Calculations with LDA, carried out in GPAW, provided the minimum direct gaps of the 17 crystals of three elements given in the table. The structures used here were obtained from a previous relaxation with r2SCAN. The mean atomic mass is not a calculated quantity. It follows directly from the chemical formula.

```json
[
  {"crystal": "Cs2PtI6", "structure": "Fm-3m", "minimum direct gap (eV)": 0.45, "mean atomic mass (u)": 135.8},
  {"crystal": "ZnCdTe2", "structure": "Cm", "minimum direct gap (eV)": 0.62, "mean atomic mass (u)": 108.2},
  {"crystal": "ZnPbSe2", "structure": "Pmn2_1", "minimum direct gap (eV)": 1.44, "mean atomic mass (u)": 107.6},
  {"crystal": "CdPt3O6", "structure": "Cmmm", "minimum direct gap (eV)": 0.22, "mean atomic mass (u)": 79.4},
  {"crystal": "CuSbS2", "structure": "Pnma", "minimum direct gap (eV)": 0.64, "mean atomic mass (u)": 62.4},
  {"crystal": "AlCuSe2", "structure": "I-42d", "minimum direct gap (eV)": 0.81, "mean atomic mass (u)": 62.1},
  {"crystal": "MgHf2O5", "structure": "Cmcm", "minimum direct gap (eV)": 4.78, "mean atomic mass (u)": 57.7},
  {"crystal": "PbSO3", "structure": "P2_1/m", "minimum direct gap (eV)": 3.07, "mean atomic mass (u)": 57.5},
  {"crystal": "In6WO12", "structure": "R-3", "minimum direct gap (eV)": 2.06, "mean atomic mass (u)": 56.0},
  {"crystal": "KZnP", "structure": "P6_3/mmc", "minimum direct gap (eV)": 0.75, "mean atomic mass (u)": 45.2},
  {"crystal": "MgCdO2", "structure": "P4/mmm", "minimum direct gap (eV)": 2.03, "mean atomic mass (u)": 42.2},
  {"crystal": "YGaO3", "structure": "P6_3/mmc", "minimum direct gap (eV)": 2.84, "mean atomic mass (u)": 41.3},
  {"crystal": "HfTi3O8", "structure": "C2/m", "minimum direct gap (eV)": 1.89, "mean atomic mass (u)": 37.5},
  {"crystal": "LuAl3O6", "structure": "R3", "minimum direct gap (eV)": 5.09, "mean atomic mass (u)": 35.2},
  {"crystal": "SnSiO4", "structure": "Cmmm", "minimum direct gap (eV)": 1.91, "mean atomic mass (u)": 35.1},
  {"crystal": "Li3SbS3", "structure": "R-3", "minimum direct gap (eV)": 2.20, "mean atomic mass (u)": 34.1},
  {"crystal": "SiGeO4", "structure": "F-43m", "minimum direct gap (eV)": 4.34, "mean atomic mass (u)": 27.5}
]
```

With 5.09 eV, LuAl3O6 has the largest minimum direct gap of all crystals in the table, whereas the minimum direct gap of CdPt3O6 is smallest, at 0.22 eV. In general, a larger minimum direct gap is accompanied by a lower mean atomic mass. This trend is not followed by MgHf2O5 and SnSiO4. For MgHf2O5, the minimum direct gap is 4.78 eV and the mean atomic mass is 57.7 u, while for SnSiO4 they are 1.91 eV and 35.1 u. Thus the minimum direct gap of MgHf2O5 is larger, but its mean atomic mass is higher. A further exception is found for PbSO3 and HfTi3O8: PbSO3 has the larger minimum direct gap of the two (3.07 eV against 1.89 eV), yet its mean atomic mass (57.5 u) is higher than that of HfTi3O8 (37.5 u). Among the crystals in the table, 10 contain oxygen. Their mean minimum direct gap is 2.82 eV, while that of the others is 0.99 eV.